The defect formation energy and outward shift of the neighbours in this table came from PET-MAD-S 1.6 calculations run in UPET, one for each of the 17 point defects in crystals that contain titanium.

```
crystal     crystal structure                                                            defect  defect formation energy (eV)  mean outward shift of neighbours (Å)
Ti3CN2                   Immm                                       C vacancy, cell of 29 atoms                          1.09                                 0.083
Hf2TiC3                 P-3m1                        C vacancy (next to 6 Hf), cell of 23 atoms                          1.50                                 0.074
Ti8C5                    R-3m                         C vacancy (site 1 of 3), cell of 25 atoms                          0.71                                 0.064
TiCu4As2P2             P4/mmm                               As-on-Ti antisite, cell of 36 atoms                          4.07                                 0.059
HfTi3Si8                 C222                 Hf-on-Ti antisite (site 1 of 2), cell of 24 atoms                          0.37                                 0.055
ZrHfTi2N4                Pmmm                                      Hf vacancy, cell of 31 atoms                          3.38                                 0.030
TiPdGe                  P-62m       Pd-on-Ge antisite (next to 6 Pd and 3 Ti), cell of 27 atoms                          0.89                                 0.025
ZrTi3Si8                   Cm                 Si-on-Ti antisite (site 1 of 2), cell of 24 atoms                          4.43                                 0.021
Ti2NbN3                  Immm                         N vacancy (site 2 of 2), cell of 29 atoms                          1.89                                 0.000
Ti5Ga4               P6_3/mcm                       Ti vacancy (14-fold site), cell of 35 atoms                          1.96                                -0.006
Ti2WMoSi4                Pmm2  W-on-Ti antisite (next to 4 Mo, 6 Si and 2 Ti), cell of 32 atoms                          1.19                                -0.007
Ti2TaNbRu4               R-3m                               Ti-on-Nb antisite, cell of 32 atoms                         -1.25                                -0.015
Ti4NbIr2Re               R-3m                                      Re vacancy, cell of 31 atoms                          1.66                                -0.019
TiTaWN3                   P-6                               Ti-on-Ta antisite, cell of 36 atoms                         -0.96                                -0.032
TiMo7N8                  P3m1                         N vacancy (site 2 of 4), cell of 31 atoms                          2.20                                -0.040
TiFe                CsCl type                                      Fe vacancy, cell of 31 atoms                          0.76                                -0.054
HfTiN                    Cmmm                               Ti-on-Hf antisite, cell of 24 atoms                          0.00                                -0.057
```

Here defect formation energy did not follow outward shift of the neighbours in either direction in any clear way. The Si-on-Ti antisite in ZrTi3Si8 stood out with the highest defect formation energy of the set, 4.43 eV, and the Ti-on-Nb antisite in Ti2TaNbRu4 with the lowest defect formation energy, -1.25 eV.